We consider here 14 crystals that contain boron, whose minimum direct gap and shear modulus were computed with GFN1-xTB in tblite 0.8.0 and are listed in the table that follows.

| crystal | minimum direct gap (eV) | shear modulus (GPa) |
|---|---|---|
| BN (zinc blende) | 9.876 | 359.33 |
| B6PN5 (Cm) | 4.219 | 271.52 |
| B3PN2 (Imm2) | 3.877 | 230.28 |
| BP (wurtzite) | 2.622 | 137.01 |
| B3AsP2 (Cmc2_1) | 2.529 | 134.98 |
| BP (R-3m) | 2.479 | 125.20 |
| B5As2N3 (Imm2) | 1.363 | 194.18 |
| B4SbP3 (Amm2) | 1.162 | 114.07 |
| AlB4As4N (R3m) | 1.141 | 102.98 |
| B6PN5 (P-62m) | 1.109 | 70.71 |
| B3AsPN (Cm) | 0.398 | 115.40 |
| B3P2N (P3m1) | 0.373 | 141.79 |
| AlB5As3N3 (Cm) | 0.210 | 118.36 |
| AlB3P2N2 (P3m1) | 0.152 | 97.96 |

The extremes of minimum direct gap are found in BN (9.876 eV) and AlB3P2N2 (0.152 eV). The shear modulus and the minimum direct gap broadly rise together: where the one is higher, the other is usually larger as well. Compare B3P2N with B4SbP3. With 141.79 GPa against 114.07 GPa, B3P2N has a higher shear modulus, yet its minimum direct gap of 0.373 eV is smaller than the 1.162 eV of B4SbP3.